The table below lists the mean nearest-neighbour distance, work function and density of states near the Fermi level of 18 films that contain tungsten, calculated with r2SCAN in the unnamed code.

| crystal | crystal structure | film | mean nearest-neighbour distance (Å) | work function (eV) | DOS within 0.2 eV of the Fermi level (states/eV per atom) |
|---|---|---|---|---|---|
| NbWSi2C4(11-20) | P3m1 | 4.7 Å | 1.8905 | 4.3 | 0.2 |
| WP2(010) | Cmc2_1 | 11.1 Å | 2.2769 | 4.9 | 0.3 |
| WN(11-20) | WC type | 9.9 Å | 2.1427 | 4.5 | 0.4 |
| W3AsC2(11-20) | – | 9 Å, As at the surface | 2.1196 | 5.0 | 0.4 |
| W2Mo5B14(11-20) | – | 11 Å, W at the surface | 1.9434 | 5.3 | 0.4 |
| WMoC(001) | P2_12_12 | 18.1 Å | 2.0861 | 4.3 | 0.5 |
| Ti5Ru4W(101) | P4/mmm | 9.0 Å | 2.5484 | 3.7 | 0.6 |
| TaWN2(100) | Imm2 | 5.8 Å | 2.0902 | 4.6 | 0.6 |
| WMoN(110) | P2/m | 7.4 Å | 2.0961 | 4.0 | 0.6 |
| WMo2C3(11-20) | P-6m2 | 4.3 Å | 2.0700 | 4.3 | 0.6 |
| W2B(101) | I4/mcm | 3.6 Å | 2.1826 | 4.0 | 0.6 |
| TaWC(11-20) | P3m1 | 4.6 Å | 2.0808 | 3.8 | 0.7 |
| TaNb2Ru4W(010) | – | 12 Å, W at the surface | 2.5966 | 4.8 | 0.8 |
| Zr3TiRuW2Si2(010) | – | 12 Å, Ti at the surface | 2.5704 | 3.7 | 0.8 |
| NbWMo2(010) | Cmm2 | 6.8 Å | 2.7075 | 4.8 | 0.9 |
| Ti2Ta5W7(100) | – | 11 Å, Ti at the surface | 2.7024 | 3.8 | 1.0 |
| TaW(100) | Cmmm | 9.6 Å | 2.6972 | 4.0 | 1.1 |
| Ta5W7Mo2(100) | – | 11 Å, Mo at the surface | 2.6819 | 4.0 | 1.3 |

Values of the density of states near the Fermi level extend from 1.3 states/eV per atom in the case of Ta5W7Mo2(100) to 0.2 states/eV per atom in the case of NbWSi2C4(11-20). As a rule, though with some exceptions, the mean nearest-neighbour distance is larger for crystals whose density of states near the Fermi level is higher. Compared with WP2(010), WMo2C3(11-20) has a higher density of states near the Fermi level (0.6 states/eV per atom versus 0.3 states/eV per atom) but a smaller mean nearest-neighbour distance (2.0700 Å versus 2.2769 Å), contrary to the general pattern. Taken as a group, the 6 crystals that contain tantalum average 0.9 states/eV per atom in density of states near the Fermi level. The others average 0.5 states/eV per atom.